This table lists the minimum direct gaps of 9 crystals of space group C2/m that contain germanium, as calculated with HSE06@PBE in GPAW. Relaxation of the structures had been done with PBE in advance. Unlike the other columns, the mean atomic mass comes directly from the formula.

| crystal | minimum direct gap (eV) | mean atomic mass (u) |
|---|---|---|
| Al4GeO8 | 5.595 | 23.7 |
| Mg4SiGeO8 | 5.027 | 23.3 |
| Hf3GeO8 | 3.980 | 61.3 |
| ZrHfGe2O8 | 3.142 | 45.2 |
| GeSn3O8 | 2.314 | 46.4 |
| SiGe4 | 0.843 | 63.7 |
| GePb5Se2S4 | 0.739 | 116.2 |
| Ge2SnTe3 | 0.609 | 107.8 |
| Ge3Sn2Te5 | 0.426 | 109.3 |

- Minimum direct gap ranges from 0.426 eV for Ge3Sn2Te5 to 5.595 eV for Al4GeO8.
- As a rule, a larger minimum direct gap goes with a lower mean atomic mass in this table, though not in every case.
- Not every pair follows this. For Al4GeO8, the minimum direct gap is larger than for Mg4SiGeO8 (5.595 eV against 5.027 eV), but the mean atomic mass is higher (23.7 u against 23.3 u).
- A mean minimum direct gap of 4.012 eV is found for the 5 crystals that contain oxygen, against 0.654 eV for the others.